Calculated minimum direct gaps of crystals that contain zirconium

Consider the following 7 crystals that contain zirconium. Their minimum direct gaps were calculated using PySCF at the HSE06 level, and the results are given in the table. All geometries were taken from earlier relaxations with PBEsol. Unlike the other columns, the mean atomic mass needs no calculation beyond the formula itself.

```
crystal                    minimum direct gap (eV)  mean atomic mass (u)
ZrTiPd2Sn2 (P-4m2)                           0.767                    98
ZrSnO4 (Cmmm)                                3.584                    46
ZrPdSn (half-Heusler)                        1.444                   105
SrZrO3 (cubic perovskite)                    5.200                    45
SrZrO3 (R3m)                                 5.447                    45
ZrC (zinc blende)                            0.925                    52
ZrPtSi (half-Heusler)                        2.608                   105
```

- The minimum direct gap is largest for SrZrO3 (R3m) (5.447 eV) and smallest for ZrTiPd2Sn2 (0.767 eV).
- As a general tendency, where the minimum direct gap is larger, the mean atomic mass is lower.
- Compare ZrPtSi with ZrC: ZrPtSi has the larger minimum direct gap, 2.608 eV as against 0.925 eV, and yet its mean atomic mass (105 u) is higher than that of ZrC (52 u).